# Crystals that contain hafnium, calculated minimum direct gaps

The minimum direct gaps of 10 crystals that contain hafnium were calculated with r2SCAN in GPAW 26.7.0 and are listed below. No calculation is needed for the mean atomic mass, which follows from the formula.

| crystal | structure | mean atomic mass (u) | minimum direct gap (eV) |
|---|---|---|---|
| HfSi3Ge2N8 | C2 | 37 | 2.6 |
| Mg2HfGeO6 | Cc | 40 | 4.0 |
| Zr2HfTiO8 | Cmmm | 45 | 3.0 |
| HfSiSn2O8 | Pmmm | 48 | 2.4 |
| ZrHf2TiO8 | C222 | 52 | 3.5 |
| ZrHf2TiO8 | Cm | 52 | 3.5 |
| HfSnO4 | I4_1/amd | 60 | 3.3 |
| Ba3ZrHf2O9 | P4/mmm | 67 | 4.1 |
| HfNiSn | half-Heusler | 119 | 1.4 |
| HfCoBi | half-Heusler | 149 | 1.7 |

Sorting by mean atomic mass gives no clear order in the minimum direct gap. The minimum direct gap is largest for Ba3ZrHf2O9 (4.1 eV) and smallest for HfNiSn (1.4 eV).